For 14 films with (0001) faces, the work function and mean nearest-neighbour distance were calculated with PBE using SIESTA, and the results are collected below.

```
crystal           crystal structure                               film  work function (eV)  mean nearest-neighbour distance (Å)
La3Y(0001)                        –             9 Å, La at the surface                 2.3                                3.656
Mg3Au(0001)                P6_3/mmc                              4.3 Å                 2.5                                2.798
ScZn2Cd(0001)                     –             7 Å, Zn at the surface                 2.9                                2.898
Li2Mg15Ag3(0001)                  –            12 Å, Li at the surface                 3.4                                3.026
Zr3Hf(0001)                P6_3/mmc                             10.2 Å                 3.7                                3.048
Al(0001)                   P6_3/mmc                             16.2 Å                 3.9                                2.844
AlGa2Pt2(0001)                    –            10 Å, Al at the surface                 4.0                                2.596
GeSb3(0001)                       –            15 Å, Ge at the surface                 4.5                                2.869
Re(0001)                   P6_3/mmc                             15.7 Å                 4.8                                2.699
AgAu(0001)                        –            10 Å, Au at the surface                 5.0                                2.865
Rh3W(0001)                 P6_3/mmc                             10.8 Å                 5.0                                2.625
Ni3S2(0001)                     R32                              9.3 Å                 5.0                                2.233
Sn3Br(0001)                       –  12 Å, H-capped, Br at the surface                 5.7                                2.706
Sn3Cl(0001)                       –  12 Å, H-capped, Cl at the surface                 6.2                                2.630
```

Crystals with a larger mean nearest-neighbour distance tend to have a smaller work function. Exceptions exist. One is AgAu(0001), whose mean nearest-neighbour distance of 2.865 Å is larger than the 2.596 Å of AlGa2Pt2(0001), while its work function of 5.0 eV is larger than the 4.0 eV of AlGa2Pt2(0001). The work function is largest for Sn3Cl(0001), at 6.2 eV, and smallest for La3Y(0001), at 2.3 eV.